This table holds 15 crystals that contain cadmium. Each row gives the Young's modulus, bulk modulus, formation energy and band gap, calculated with PBEsol in VASP 6.6.1.

```
crystal       structure  Young's modulus (GPa)  bulk modulus (GPa)  formation energy (eV/atom)  band gap (eV)
CdPt             P4/mmm                  154.5                 170                     -0.3105            0.0
Cd2Rh            P4/mmm                  121.1                 104                     -0.0963            0.0
CdCu2SiTe4        I-42m                   60.3                  56                     -0.1361            0.4
Zn2Cd2TeSe3        P3m1                   50.9                  54                     -0.5287            0.5
Cd2Si2SbAs3          C2                   76.4                  62                     -0.0351            0.3
V3CdN             Pm-3m                  142.6                 216                     -0.4750            0.0
AlCd2AgSe4        I-42m                   45.7                  57                     -0.5668            0.7
Cd3PbF8           Pm-3m                   73.5                 100                     -2.2083            2.7
CdCuAgSiS4          I-4                   63.9                  77                     -0.5011            0.9
Cd4SeS3            Amm2                   46.3                  59                     -0.5972            0.8
BeCdO2           Pmn2_1                  165.3                 144                     -1.7848            0.9
TiCd2SnO6            R3                  128.0                 153                     -1.9169            2.1
In2CdSnAsP3          Cm                   77.0                  63                     -0.1405            0.2
Mg2ZnCdTeSO2         Pm                   31.8                  41                     -1.2638            0.0
CdPb3Te2Se2         R3m                   55.2                  52                     -0.4200            0.5
```

As a rule, a higher formation energy comes with a smaller band gap. The rule is a tendency, not a law. An exception is CdPb3Te2Se2 against Mg2ZnCdTeSO2. Its formation energy is higher (-0.4200 eV/atom against -1.2638 eV/atom), yet its band gap is larger (0.5 eV against 0.0 eV).